The density of states near the Fermi level and work function of films with (010) faces

Calculations with PW91 in GPAW yield the density of states near the Fermi level and work function for 12 films with (010) faces. These values make up the table. The crystal structures had been relaxed beforehand with a different method, PBE.

| crystal | crystal structure | film | DOS within 0.2 eV of the Fermi level (states/eV per atom) | work function (eV) |
|---|---|---|---|---|
| BaPb(010) | Cmcm | 12.9 Å | 0.376 | 2.064 |
| Ba2InBi(010) | Amm2 | 5.3 Å | 1.542 | 2.440 |
| Ti2TaSi3(010) | – | 13 Å, Ta at the surface | 0.683 | 3.930 |
| Si3Ge4SnPbC(010) | Cm | 7.8 Å | 0.296 | 4.186 |
| NbMoAs2(010) | P2_1/m | 6.9 Å | 0.668 | 4.330 |
| W3Si5Ge(010) | Fmm2 | 20.7 Å | 0.384 | 4.379 |
| NbV(010) | Cmmm | 18.6 Å | 1.503 | 4.524 |
| HfTiSi4(010) | Amm2 | 7.2 Å | 0.703 | 4.538 |
| Ta3CN2(010) | Amm2 | 13.8 Å | 0.362 | 4.549 |
| ZrHfCo4Si4(010) | C2/m | 7.5 Å | 1.052 | 4.551 |
| CoCuSi2(010) | Pmn2_1 | 10.4 Å | 0.425 | 4.590 |
| Ta2AsP(010) | Imm2 | 6.8 Å | 0.506 | 4.779 |

The work function ranges from 2.064 eV for BaPb(010) to 4.779 eV for Ta2AsP(010). In these data, the density of states near the Fermi level and the work function appear unrelated.